Results for crystals with the Heusler structure that contain platinum: Fermi velocities

I computed the Fermi velocities of 6 crystals with the Heusler structure that contain platinum at the PBE level with FLEUR MaX-R8.1, and the table below summarizes the values. I took the geometries from a prior relaxation with PBEsol. The mean atomic mass follows from the formula alone and is not a result of the calculations.

| crystal | mean Fermi velocity (×10⁵ m/s) | mean atomic mass (u) |
|---|---|---|
| Eu2AuPt | 2.5 | 174.0 |
| PtRu2W | 3.8 | 145.3 |
| MnGaPt2 | 6.1 | 128.7 |
| FeCoPt2 | 2.6 | 126.2 |
| LiTiPt2 | 4.9 | 111.2 |
| LiGa2Pt | 10.8 | 85.4 |

There is a general tendency for the Fermi velocity to be lower when the mean atomic mass is higher. The tendency does not hold for PtRu2W and FeCoPt2. The mean atomic mass of PtRu2W is higher (145.3 u, against 126.2 u for FeCoPt2). Its Fermi velocity is higher (3.8 ×10⁵ m/s, against 2.6 ×10⁵ m/s). LiGa2Pt has the highest Fermi velocity in the table, at 10.8 ×10⁵ m/s, while the lowest Fermi velocity, 2.5 ×10⁵ m/s, belongs to Eu2AuPt. MnGaPt2 and FeCoPt2 have nearly the same mean atomic mass (128.7 u and 126.2 u), but clearly different Fermi velocities (6.1 ×10⁵ m/s and 2.6 ×10⁵ m/s).